# Crystals of space group Fm-3m: calculated effective electron mass, Young's modulus and elastic constant C12

Below are calculated values of the effective electron mass, Young's modulus and elastic constant C12 for 7 crystals of space group Fm-3m. The method is r2SCAN, and the program is VASP.

```
crystal     electron mass (mₑ)  Young's modulus (GPa)  C12 (GPa)
Ba2GaOsO6                 1.20                 233.26     128.53
Ba2ZrTiO6                 0.66                 267.10      99.66
Ba2TiPbO6                 0.37                 223.10      90.21
Sr6BiPN2                  0.26                  98.33      18.88
Cs2AgBiBr6                0.29                  25.59      16.53
Cs2PdF6                   3.27                  20.65      13.78
Cs2PtI6                   0.41                  14.65       7.75
```

The effective electron mass ranges from 0.26 mₑ for Sr6BiPN2 to 3.27 mₑ for Cs2PdF6. The effective electron mass does not follow the elastic constant C12 in any clear way in this table.